This table reports calculated volume per atom and effective hole mass for 15 crystals that contain fluorine. The calculations used LDA in GPAW 26.7.0.

```
crystal            volume per atom (Å³)  hole mass (mₑ)
BaAgSF (P4/nmm)                  19.525           0.720
Li3HF2 (C2/c)                     7.769           2.247
Li4ClF3 (Pm-3m)                  10.016           1.117
Cs2RbBiF6 (Fm-3m)                21.787           1.220
Li4Cl3F (Pm-3m)                  13.900           1.396
SrAgTeF (P4/nmm)                 20.863           0.400
SnF4 (I4/mmm)                    12.180           2.824
Li2HF (C2/m)                      7.774           1.370
BiTeF (P6_3mc)                   25.364           0.365
LiHF2 (R-3m)                      7.981           3.517
Cs2NaBiF6 (Fm-3m)                17.775           5.167
CsPbBr2F (P4/mmm)                32.158           0.153
Hg3PbF8 (Pm-3m)                  14.134           2.337
Cs2InBiF6 (Fm-3m)                20.939           0.247
BaBrF (P4/nmm)                   23.614           1.056
```

For the majority of entries, a larger volume per atom is accompanied by a smaller effective hole mass. The tendency does not hold for Cs2NaBiF6 relative to Li2HF: with 17.775 Å³ against 7.774 Å³, Cs2NaBiF6 has the larger volume per atom, but its effective hole mass of 5.167 mₑ is larger than that of Li2HF, 1.370 mₑ. The smallest effective hole mass in the table is that of CsPbBr2F (0.153 mₑ), and the largest effective hole mass is that of Cs2NaBiF6 (5.167 mₑ).